The table reports density, maximum zone-centre phonon frequency without LO shift, minimum optical phonon frequency and lattice parameter a for 9 crystals with the Heusler structure that contain antimony. These values were not measured but calculated, with PET-OMat-S in UPET.

<table>
<tr><th>crystal</th><th>density (g/cm³)</th><th>max. phonon at Γ, no LO shift (cm⁻¹)</th><th>min. optical phonon at Γ (cm⁻¹)</th><th>a (Å)</th></tr>
<tr><td>KLi2Sb</td><td>3.090</td><td>240.7</td><td>115.78</td><td>7.2151</td></tr>
<tr><td>Ba2AgSb</td><td>5.670</td><td>86.4</td><td>55.20</td><td>8.3907</td></tr>
<tr><td>MgNi2Sb</td><td>7.442</td><td>269.6</td><td>101.24</td><td>6.1722</td></tr>
<tr><td>MnCu2Sb</td><td>8.051</td><td>153.2</td><td>110.85</td><td>6.3048</td></tr>
<tr><td>VNi2Sb</td><td>8.630</td><td>177.2</td><td>100.41</td><td>6.0666</td></tr>
<tr><td>MnNi2Sb</td><td>8.815</td><td>195.2</td><td>124.40</td><td>6.0513</td></tr>
<tr><td>MnPd2Sb</td><td>9.566</td><td>150.4</td><td>88.33</td><td>6.4673</td></tr>
<tr><td>Ni2WSb</td><td>12.116</td><td>156.6</td><td>94.36</td><td>6.1436</td></tr>
<tr><td>MnPt2Sb</td><td>13.671</td><td>154.3</td><td>48.56</td><td>6.5063</td></tr>
</table>

The minimum optical phonon frequency is highest for MnNi2Sb (124.40 cm⁻¹) and lowest for MnPt2Sb (48.56 cm⁻¹). In most cases, the minimum optical phonon frequency is higher where the maximum zone-centre phonon frequency without LO shift is higher. Counter to the trend, MgNi2Sb shows a minimum optical phonon frequency of 101.24 cm⁻¹, which is lower than the 124.40 cm⁻¹ found for MnNi2Sb, even though MgNi2Sb has the higher maximum zone-centre phonon frequency without LO shift (269.6 cm⁻¹ against 195.2 cm⁻¹). Nearly matching maximum zone-centre phonon frequencies without LO shift (153.2 cm⁻¹ and 154.3 cm⁻¹) are found for MnCu2Sb and MnPt2Sb, yet their minimum optical phonon frequencies of 110.85 cm⁻¹ and 48.56 cm⁻¹ are clearly distinct.